For 13 crystals that contain copper I computed the Fermi velocity and maximum atomic spin moment with SCAN in VASP. The table gives the results. The calculations start from structures previously relaxed with PBEsol.

| crystal | structure | mean Fermi velocity (×10⁵ m/s) | max. spin moment of an atom (μB) |
|---|---|---|---|
| GaCoCu2 | Heusler | 2.763 | 1.52 |
| CoNiCu2 | P4mm | 3.526 | 1.90 |
| CoNiCu | P3m1 | 3.652 | 1.91 |
| Co2NiCu | R3m | 3.732 | 1.87 |
| CoCu | CsCl type | 3.785 | 1.81 |
| CoCuPt | P3m1 | 4.163 | 2.04 |
| Co3Cu | P4/mmm | 4.257 | 1.82 |
| FeCu | WC type | 4.618 | 2.77 |
| GdCu | CsCl type | 4.770 | 6.97 |
| AlCoCu2 | P4mm | 4.846 | 1.13 |
| CoCu | P4/nmm | 4.884 | 1.81 |
| Co2CuAg | P2/m | 4.998 | 1.93 |
| CoCu | WC type | 5.526 | 1.83 |

I find no clear link between the Fermi velocity and the maximum atomic spin moment in this set.